### Crystals of space group Pmn2_1 compared by density and transverse speed of sound

The table below lists the density and transverse speed of sound of 6 crystals of space group Pmn2_1, as calculated with GFN1-xTB in tblite.

```
crystal,density (g/cm³),transverse speed of sound (km/s)
Ge7Sn,5.169,2.34
Al2AsP,3.093,3.27
GaAlAs2,4.491,2.54
B2PN,3.137,7.74
GaAlP2,3.004,3.48
In3AsP2,4.927,2.06
```

In general, a higher transverse speed of sound goes together with a lower density in this set, although the relation is not strict. An exception is Ge7Sn compared with In3AsP2: its transverse speed of sound is higher, 2.34 km/s against 2.06 km/s, yet its density, 5.169 g/cm³, is higher than the 4.927 g/cm³ of In3AsP2. Separating the 3 crystals that contain aluminium from the others gives mean density values of 3.529 g/cm³ and 4.411 g/cm³ respectively.